Calculated density of states near the Fermi level and formation energy of crystals of space group Pm

Calculations with PBEsol in Quantum ESPRESSO 7.5 have now been completed for 6 crystals of space group Pm, and the table presents the resulting density of states near the Fermi level and formation energy. The column for mean atomic mass requires no calculation, since it is determined by the formula.

```
crystal     mean atomic mass (u)  DOS within 0.2 eV of the Fermi level (states/eV per atom)  formation energy (eV/atom)
PdPtSi                    109.86                                                       0.20                     -0.7192
Pd2PtIrSi4                 89.06                                                       0.23                     -0.7100
NiPd3Si3Ge                 66.85                                                       0.27                     -0.5503
HfNiRu2Si4                 68.96                                                       0.33                     -0.5143
HfTa2WSi4                 104.57                                                       0.48                     -0.4637
In2Ni3Ag3                  91.17                                                       0.52                      0.0267
```

The ranking by formation energy coincides completely with the ranking by density of states near the Fermi level. Among all entries, the density of states near the Fermi level is highest for In2Ni3Ag3, with 0.52 states/eV per atom, and lowest for PdPtSi, with 0.20 states/eV per atom. Taking separately the 3 crystals that contain palladium, one obtains a mean density of states near the Fermi level of 0.23 states/eV per atom. The other crystals give a mean of 0.44 states/eV per atom.